## Table of mean nearest-neighbour distance and formation energy for crystals of space group C2/m

This page collects calculated mean nearest-neighbour distance and formation energy for 16 crystals of space group C2/m. The calculations were carried out in MACE at the MACE-MPA-0 level.

| crystal | mean nearest-neighbour distance (Å) | formation energy (eV/atom) |
|---|---|---|
| Zr3HfO8 | 2.21 | -3.50 |
| Na3Y2ScO6 | 2.27 | -2.93 |
| LaMg2NbO6 | 2.03 | -2.89 |
| Ca2ScRuO6 | 2.06 | -2.61 |
| Mg2SiGeO6 | 1.89 | -2.41 |
| BaSbO3 | 2.22 | -2.17 |
| HfRuSn2O6 | 2.12 | -1.86 |
| Ta3NbC4 | 2.23 | -0.62 |
| SnPb5S6 | 2.97 | -0.52 |
| NaScMn4As4 | 2.50 | -0.39 |
| TaW3Si8 | 2.62 | -0.37 |
| Al4NiCu | 2.60 | -0.20 |
| TlAg3Se2 | 2.77 | -0.19 |
| Ta2Mo3 | 2.72 | -0.11 |
| Fe4NiPtIr2 | 2.60 | -0.08 |
| NiPd | 2.55 | 0.03 |

The highest formation energy in the table is found for NiPd (0.03 eV/atom), the lowest for Zr3HfO8 (-3.50 eV/atom). Crystals with a higher formation energy tend to have a larger mean nearest-neighbour distance as well. An exception is found for NiPd and SnPb5S6: the formation energy of NiPd is higher (0.03 eV/atom against -0.52 eV/atom), yet its mean nearest-neighbour distance is smaller (2.55 Å against 2.97 Å). Among the listed crystals, 7 contain oxygen. Their mean formation energy is -2.62 eV/atom, against -0.27 eV/atom for the others.